Table of band gap, mean nearest-neighbour distance and density for crystals of space group R3m

The following table collects the calculated band gap, mean nearest-neighbour distance and density of 14 crystals of space group R3m. The calculations were carried out in Quantum ESPRESSO 7.5 at the PBEsol level. The column of mean atomic masses does not derive from the calculations. It follows from the composition given by the formula.

```
crystal,mean atomic mass (u),band gap (eV),mean nearest-neighbour distance (Å),density (g/cm³)
Zr2HfNb2N5,61.7,0.00,2.22,9.18
SbAs,98.3,0.00,2.74,6.52
Hf2Nb2VC5,65.4,0.00,2.21,9.85
ZrTiVC2,42.8,0.00,2.11,5.82
Hf3VC2N2,79.8,0.00,2.20,12.00
BaTiNi2Sb2,91.0,0.00,2.55,6.88
MnCdS2,57.9,0.31,2.42,4.20
Cd5Se4S,91.0,0.47,2.60,5.49
AlGa4As5,68.0,0.59,2.45,4.98
Al4Cd2S7O,40.9,0.89,2.29,3.80
BaSnPCl,80.6,1.08,2.90,4.35
Ga7AsP6,53.5,1.22,2.36,4.34
Mg2TeSe,63.8,1.66,2.63,3.58
InAgBr2,95.6,1.70,2.75,4.50
```

A larger band gap goes, as a rule, with a lower density. The tendency does not hold for InAgBr2 and Al4Cd2S7O. With a band gap of 1.70 eV, InAgBr2 exceeds Al4Cd2S7O (0.89 eV), but the density of InAgBr2, 4.50 g/cm³, is higher than that of Al4Cd2S7O, 3.80 g/cm³. The mean band gap is 0.00 eV over the 3 crystals that contain hafnium and 0.72 eV over the remaining ones.